### Results for electron affinity, minimum direct gap and ionisation energy of films with (010) faces

The electron affinity, minimum direct gap and ionisation energy of 13 films with (010) faces were calculated with PBE by means of GPAW. The values are reported in the table below. Prior to these calculations, the structures had been relaxed with PBEsol.

```
crystal          crystal structure                    film  electron affinity (eV)  minimum direct gap (eV)  ionisation energy (eV)
Y2Al4Ga3N9(010)                  –  14 Å, Y at the surface                    1.79                      1.1                     2.9
YScIn2N4(010)                    –   9 Å, Y at the surface                    2.05                      2.0                     3.4
Ga2AsP(010)                     Cm                  17.6 Å                    3.72                      1.4                     5.0
GaIn2AsP2(010)                Imm2                  12.3 Å                    4.01                      1.0                     5.0
Al6SbAsP4(010)                  Cm                  17.9 Å                    4.38                      1.1                     5.0
TeO2(010)               P2_12_12_1                   9.9 Å                    2.21                      2.8                     5.0
Mg2Zn2Te3S(010)                 Cm                  10.6 Å                    3.39                      2.1                     5.5
AlGa5P6(010)                    Cm                   5.8 Å                    5.11                      0.5                     5.5
Al2GaInS6(010)                  Cm                   5.5 Å                    4.00                      1.8                     5.8
Zn5SeS4(010)                    Cm                   7.7 Å                    3.55                      2.5                     6.0
ZrTiO4(010)                     Pc                  14.9 Å                    4.27                      2.9                     7.2
SrCl2(010)                    Pnnm                   6.6 Å                    2.38                      5.2                     7.5
SiO2(010)                       Cc                   4.4 Å                    2.17                      5.9                     8.0
```

The minimum direct gap and the ionisation energy are broadly related in the same sense, a larger minimum direct gap usually going with a higher ionisation energy. Comparison of YScIn2N4(010) with AlGa5P6(010) shows a departure from this pattern. The minimum direct gap of YScIn2N4(010) is larger (2.0 eV compared with 0.5 eV), whereas its ionisation energy is lower (3.4 eV compared with 5.5 eV). The mean minimum direct gap is 3.9 eV among the 3 crystals that contain oxygen and 1.9 eV among the remaining ones. The minimum direct gap ranges from 0.5 eV for AlGa5P6(010) to 5.9 eV for SiO2(010).